# Electronic permittivity and formation energy across crystals that contain lutetium

The electronic permittivity and formation energy of 12 crystals that contain lutetium were calculated with r2SCAN in the unnamed code and are gathered in the table that follows. Unlike the other columns, the mean atomic mass comes from the formula alone and not from the calculations.

<table>
<tr><th>crystal</th><th>structure</th><th>electronic relative permittivity</th><th>formation energy (eV/atom)</th><th>mean atomic mass (u)</th></tr>
<tr><td>LuVO4</td><td>I4_1/amd</td><td>4.143</td><td>-3.25</td><td>48.3</td></tr>
<tr><td>LaLuSe3</td><td>Pnma</td><td>7.219</td><td>-2.24</td><td>110.2</td></tr>
<tr><td>Lu2O3</td><td>R-3c</td><td>3.977</td><td>-3.83</td><td>79.6</td></tr>
<tr><td>LuTa3O9</td><td>Pnma</td><td>5.120</td><td>-3.27</td><td>66.3</td></tr>
<tr><td>LuTaO4</td><td>P2/c</td><td>4.404</td><td>-3.53</td><td>70.0</td></tr>
<tr><td>LuYO3</td><td>Cm</td><td>4.100</td><td>-3.81</td><td>62.4</td></tr>
<tr><td>LuTaO4</td><td>Cmc2_1</td><td>4.415</td><td>-3.42</td><td>70.0</td></tr>
<tr><td>LuTa2InO8</td><td>P2</td><td>4.413</td><td>-3.07</td><td>65.0</td></tr>
<tr><td>LuY2ScO6</td><td>Cm</td><td>3.937</td><td>-3.75</td><td>49.4</td></tr>
<tr><td>LuYIn2O6</td><td>Imm2</td><td>4.191</td><td>-2.72</td><td>59.0</td></tr>
<tr><td>LuNbSiGeO8</td><td>I-4m2</td><td>4.349</td><td>-2.85</td><td>41.4</td></tr>
<tr><td>Lu4S5O</td><td>C2</td><td>5.685</td><td>-2.51</td><td>87.6</td></tr>
</table>

- The electronic permittivity and the formation energy move largely in step, and a higher formation energy is found mostly among the crystals whose electronic permittivity is higher.
- Among the crystals that break the pattern are LuTa3O9 and LuYIn2O6, where a higher electronic permittivity for LuTa3O9 (5.120 against 4.191) goes with a lower formation energy (-3.27 eV/atom against -2.72 eV/atom).
- At 7.219, the electronic permittivity of LaLuSe3 is the highest listed, whereas that of LuY2ScO6, at 3.937, is the lowest.